The table lists the density of states near the Fermi level and Fermi velocity of 8 crystals of the NiAs type, calculated with PBEsol in Elk. All crystal structures used here come from an earlier relaxation with PBE.

| crystal | DOS within 0.2 eV of the Fermi level (states/eV per atom) | mean Fermi velocity (×10⁵ m/s) |
|---|---|---|
| GaSn | 0.440 | 10.77 |
| TaN | 0.173 | 4.14 |
| AlSn | 0.456 | 10.77 |
| HfN | 0.271 | 5.18 |
| InP | 0.372 | 6.71 |
| ZnAu | 0.257 | 10.59 |
| InSn | 0.524 | 10.01 |
| MoN | 0.826 | 3.61 |

Mean Fermi velocity: 4.31 ×10⁵ m/s for the 3 crystals that contain nitrogen, 9.77 ×10⁵ m/s for the others. For these crystals, knowing the density of states near the Fermi level says little about the Fermi velocity.